# Crystals of space group F-43m: minimum optical phonon frequency and elastic constant C44

Below you will find 6 crystals of space group F-43m with their minimum optical phonon frequency and elastic constant C44, all of them computed with SevenNet-l3i5 in SevenNet.

| crystal | min. optical phonon at Γ (cm⁻¹) | C44 (GPa) |
|---|---|---|
| CoNi2Ru | 142 | 143.13 |
| AlCuWMo | 113 | 61.25 |
| TiNbCo4 | 58 | 83.60 |
| MnCoNiGe | 84 | 32.90 |
| MgZrZnRu | 90 | 38.52 |
| NbMnGaCo | 41 | 29.84 |

CoNi2Ru has the highest elastic constant C44 in the table, 143.13 GPa, and NbMnGaCo the lowest, 29.84 GPa. Crystals with a higher elastic constant C44 mostly have a higher minimum optical phonon frequency as well. This does not hold for TiNbCo4 and MgZrZnRu. Although TiNbCo4 has a higher elastic constant C44, 83.60 GPa against 38.52 GPa, its minimum optical phonon frequency of 58 cm⁻¹ is lower than the 90 cm⁻¹ of MgZrZnRu.